## Table of longitudinal speed of sound, elastic constant C11 and bulk modulus for crystals of three elements

Listed below are 13 crystals of three elements. For each, the longitudinal speed of sound, elastic constant C11 and bulk modulus were obtained by calculation with PBEsol in VASP.

| crystal | structure | longitudinal speed of sound (km/s) | C11 (GPa) | bulk modulus (GPa) |
|---|---|---|---|---|
| TiNiSi4 | R-3m | 7.712 | 230 | 141.64 |
| TiCdN2 | I-42d | 6.093 | 200 | 150.49 |
| CoSiGe | half-Heusler | 5.869 | 212 | 156.13 |
| Ti3Co4Pt | R-3m | 5.659 | 345 | 218.53 |
| TiNbMo2 | Heusler | 5.623 | 318 | 209.57 |
| SrHfCu10 | P6/mmm | 4.605 | 179 | 124.18 |
| CaMoS4 | I4_1/a | 4.332 | 68 | 42.69 |
| HfGaAu | half-Heusler | 4.123 | 188 | 137.97 |
| K3CdH5 | I4/mcm | 3.741 | 28 | 17.16 |
| KZn4As3 | P4/mmm | 3.395 | 96 | 36.51 |
| Ni3Pb2Se2 | R-3m | 3.329 | 97 | 71.19 |
| Na2PtH4 | I4/mmm | 3.066 | 51 | 24.99 |
| CdHg5Te6 | P31m | 2.809 | 60 | 41.39 |

The highest bulk modulus in the table belongs to Ti3Co4Pt, with 218.53 GPa, and the lowest to K3CdH5, with 17.16 GPa. The bulk modulus and the elastic constant C11 tend to rise together across the table. A counterexample is provided by TiCdN2 and TiNiSi4. The bulk modulus is 150.49 GPa for TiCdN2 and 141.64 GPa for TiNiSi4, so that of TiCdN2 is higher. The elastic constant C11 is 200 GPa for TiCdN2 and 230 GPa for TiNiSi4, so that of TiCdN2 is lower. The mean bulk modulus is 180.06 GPa over the 4 crystals that contain titanium and 72.47 GPa over the remaining ones.